A table of computed band gap and effective electron mass for single layers

We calculated the band gap and effective electron mass of 7 single layers with MS2. The runs were done in GPAW 26.7.0. The table below collects the results. We used structures relaxed previously with r2SCAN.

```
crystal     band gap (eV)  electron mass (mₑ)
Ga8Te3Se5             1.9                0.20
Ga8TeSe5S2            2.1                0.26
ZnI2                  2.3                0.39
Ga8Se5S3              2.5                0.36
CdH2O2                2.6                0.44
CdI2                  2.8                0.49
MgI2                  4.2                0.40
```

The band gap spans from 1.9 eV for Ga8Te3Se5 to 4.2 eV for MgI2. A larger band gap usually goes with a larger effective electron mass in this set. Ga8Se5S3 and ZnI2 run against this trend. Ga8Se5S3 has the larger band gap (2.5 eV against 2.3 eV). Yet its effective electron mass is smaller (0.36 mₑ against 0.39 mₑ). Averaged over the 3 crystals that contain iodine, the band gap is 3.1 eV. The other crystals give a mean of 2.3 eV.